Table of outward shift of the neighbours and maximum shift of a host atom for silicon vacancies in crystals that contain germanium

Below you'll find 7 silicon vacancies in crystals that contain germanium with their outward shift of the neighbours and maximum shift of a host atom. These are calculated values. The method was MACE-MPA-0, run in MACE.

| crystal | crystal structure | defect | mean outward shift of neighbours (Å) | max. shift of a host atom (Å) |
|---|---|---|---|---|
| SiGe | C2/c | Si vacancy, cell of 31 atoms | -0.40 | 1.138 |
| Si2Ge3Sn | P3m1 | Si vacancy (site 2 of 2), cell of 23 atoms | -0.24 | 0.354 |
| Si5Ge3Sn6 | Cm | Si vacancy (next to 1 Ge and 3 Si), cell of 27 atoms | -0.53 | 2.130 |
| Si5Ge | Cm | Si vacancy (site 4 of 10), cell of 35 atoms | -0.28 | 0.394 |
| SiGe3 | P-4m2 | Si vacancy, cell of 31 atoms | -0.29 | 0.291 |
| Si2Ge | Cm | Si vacancy (site 8 of 8), cell of 35 atoms | -0.23 | 0.409 |
| Si2GeSnO8 | Cmmm | Si vacancy, cell of 23 atoms | 0.16 | 0.264 |

- Crystals with a larger maximum shift of a host atom mostly have a smaller outward shift of the neighbours. It is a tendency, not a strict rule.
- The Si vacancy in Si2Ge and the Si vacancy in SiGe3 go against this. The Si vacancy in Si2Ge has the larger maximum shift of a host atom, 0.409 Å against 0.291 Å. Yet its outward shift of the neighbours is larger, -0.23 Å against -0.29 Å.
- The Si vacancy in Si5Ge3Sn6 comes out with the largest maximum shift of a host atom, 2.130 Å. At the other end is the Si vacancy in Si2GeSnO8, with 0.264 Å.